The following table holds 14 silicon vacancies. For each of them the defect formation energy and outward shift of the neighbours were calculated with PBEsol, and the program used was GPAW 26.7.0.

| crystal | crystal structure | defect | defect formation energy (eV) | mean outward shift of neighbours (Å) |
|---|---|---|---|---|
| Si2Ge | P3m1 | Si vacancy (site 3 of 8), cell of 35 atoms | 2.542 | -0.37 |
| Ti3NbSi4 | Pmmm | Si vacancy (site 2 of 2), cell of 31 atoms | 2.252 | -0.03 |
| Na2Si2Se5 | Cmcm | Si vacancy (site 1 of 2), cell of 35 atoms | 2.933 | -0.07 |
| ZrSiC2 | R3m | Si vacancy, cell of 27 atoms | 6.944 | 0.47 |
| SiGe3 | P-4m2 | Si vacancy, cell of 31 atoms | 2.725 | -0.35 |
| Si6GeSn2C7 | P3m1 | Si vacancy (site 1 of 6), cell of 47 atoms | 6.810 | 0.29 |
| W4Si5Ge3 | Pm | Si vacancy (site 5 of 5), cell of 23 atoms | 2.463 | -0.03 |
| SiGeSn2 | P-4m2 | Si vacancy, cell of 31 atoms | 0.872 | -0.50 |
| Si8Ge3Sn | P3m1 | Si vacancy (site 3 of 8), cell of 35 atoms | 1.253 | -0.48 |
| SiC | zinc blende | Si vacancy, cell of 53 atoms | 7.211 | 0.17 |
| Si5Ge3 | Cmm2 | Si vacancy (site 3 of 3), cell of 31 atoms | 3.013 | -0.31 |
| SiGe | P3m1 | Si vacancy (site 1 of 3), +1.5% biaxial strain in the (0001) plane, cell of 23 atoms | 2.410 | -0.14 |
| MoSiGe | I4mm | Si vacancy, cell of 26 atoms | 2.626 | -0.01 |
| W2MoSi6 | Fmmm | Si vacancy (next to 1 Mo, 5 Si and 4 W), cell of 26 atoms | 3.058 | -0.01 |

The outward shift of the neighbours is largest for the Si vacancy in ZrSiC2, at 0.47 Å, and smallest for the Si vacancy in SiGeSn2, at -0.50 Å. Crystals with a larger outward shift of the neighbours mostly have a higher defect formation energy as well. The Si vacancy in Ti3NbSi4 and the Si vacancy in SiGe3 go against the tendency. Although the outward shift of the neighbours of the Si vacancy in Ti3NbSi4 is larger (-0.03 Å versus -0.35 Å), its defect formation energy is lower than that of the Si vacancy in SiGe3 (2.252 eV versus 2.725 eV). The Si vacancy in W4Si5Ge3 and the Si vacancy in Si5Ge3 also go against the tendency. Although the Si vacancy in W4Si5Ge3 has the larger outward shift of the neighbours (-0.03 Å compared with -0.31 Å), its defect formation energy (2.463 eV) is lower than that of the Si vacancy in Si5Ge3 (3.013 eV). Of the crystals in the table, 3 contain carbon. Their mean outward shift of the neighbours is 0.31 Å, while that of the others is -0.21 Å. The energies below are for neutral defects, with atoms exchanged with the pure elements.